**Calculated values of bulk modulus, transverse speed of sound and lattice parameter a for crystals of the Cu3Au type**

For 9 crystals of the Cu3Au type, I calculated the bulk modulus, transverse speed of sound and lattice parameter a with MACE-MPA-0 as implemented in MACE. The results are collected in the following table.

<table>
<tr><th>crystal</th><th>bulk modulus (GPa)</th><th>transverse speed of sound (km/s)</th><th>a (Å)</th></tr>
<tr><td>GaIr3</td><td>295</td><td>2.43</td><td>3.88</td></tr>
<tr><td>AlPt3</td><td>234</td><td>2.27</td><td>3.92</td></tr>
<tr><td>Co3Pt</td><td>216</td><td>3.03</td><td>3.66</td></tr>
<tr><td>NiCu3</td><td>139</td><td>2.48</td><td>3.61</td></tr>
<tr><td>Ti3Ag</td><td>111</td><td>1.69</td><td>4.09</td></tr>
<tr><td>AlAg3</td><td>82</td><td>1.75</td><td>4.10</td></tr>
<tr><td>Al3Ag</td><td>78</td><td>1.54</td><td>4.06</td></tr>
<tr><td>YZr3</td><td>74</td><td>2.31</td><td>4.64</td></tr>
<tr><td>NaBi3</td><td>42</td><td>1.20</td><td>4.96</td></tr>
</table>

The lowest bulk modulus in this set is that of NaBi3 (42 GPa), and the highest is that of GaIr3 (295 GPa). The bulk modulus and the lattice parameter a mostly move in opposite directions in this table: a higher bulk modulus usually goes with a smaller lattice parameter a. This does not hold for GaIr3 and NiCu3. Although the bulk modulus of GaIr3 is higher (295 GPa compared with 139 GPa), its lattice parameter a of 3.88 Å is larger than the 3.61 Å of NiCu3. Of the crystals in the table, 3 contain silver. Their mean bulk modulus is 90 GPa, while that of the others is 167 GPa.